Density of states near the Fermi level and density for crystals that contain copper

The density of states near the Fermi level and density of 13 crystals that contain copper were calculated with optB88-vdW in VASP 6.6.1 and are listed below.

| crystal | DOS within 0.2 eV of the Fermi level (states/eV per atom) | density (g/cm³) |
|---|---|---|
| SrZnCuGe2 (I-4m2) | 0.243 | 6.11 |
| TiCu (P4/nmm) | 0.619 | 6.47 |
| NiCu2Sb (Heusler) | 0.386 | 8.78 |
| Al3Cu (Cu3Au type) | 0.350 | 3.94 |
| SrCuPdGe2 (I-4m2) | 0.483 | 6.82 |
| Al3Cu (C2/m) | 0.334 | 3.94 |
| Cu3SiTe (Pmmm) | 0.491 | 6.31 |
| CuBiO2 (P4mm) | 0.198 | 8.68 |
| Al2CuIr (P4/mmm) | 0.276 | 9.50 |
| CuAuSn8 (C222) | 0.457 | 7.87 |
| In2CuIr (P4/mmm) | 0.533 | 11.59 |
| Cu3GeTe (Pmmm) | 0.561 | 6.60 |
| SrCuAgGe2 (I-4m2) | 0.326 | 6.57 |

Range of the density of states near the Fermi level: from 0.198 states/eV per atom for CuBiO2 to 0.619 states/eV per atom for TiCu. No clear link between density of states near the Fermi level and density is visible here.